Bulk modulus and formation energy of crystals that contain iodine: calculated values

The table lists the bulk modulus and formation energy of 12 crystals that contain iodine, as calculated at the r2SCAN level with VASP.

| crystal | structure | bulk modulus (GPa) | formation energy (eV/atom) |
|---|---|---|---|
| K4I3Cl | Pm-3m | 13 | -1.89 |
| NaI | rock salt | 15 | -1.61 |
| CsPbI3 | Pnma | 13 | -1.35 |
| AgI | rock salt | 39 | -0.38 |
| CsCdI3 | cubic perovskite | 22 | -1.27 |
| Cs2PtI6 | Fm-3m | 10 | -1.13 |
| K4ICl3 | Pm-3m | 16 | -2.07 |
| KTlI2 | P-3m1 | 14 | -1.33 |
| Rb2PtI6 | Fm-3m | 12 | -1.08 |
| Li4IBr3 | Pm-3m | 24 | -1.74 |
| CsRbPtI6 | F-43m | 11 | -1.11 |
| CsGeI2Br | P4/mmm | 22 | -1.14 |

Of all entries, AgI has the highest bulk modulus and Cs2PtI6 the lowest, with 39 GPa and 10 GPa respectively. From the values obtained, no clear connection between the bulk modulus and the formation energy is found. For the 3 entries that contain platinum, the bulk modulus averages 11 GPa. The remaining entries average 20 GPa.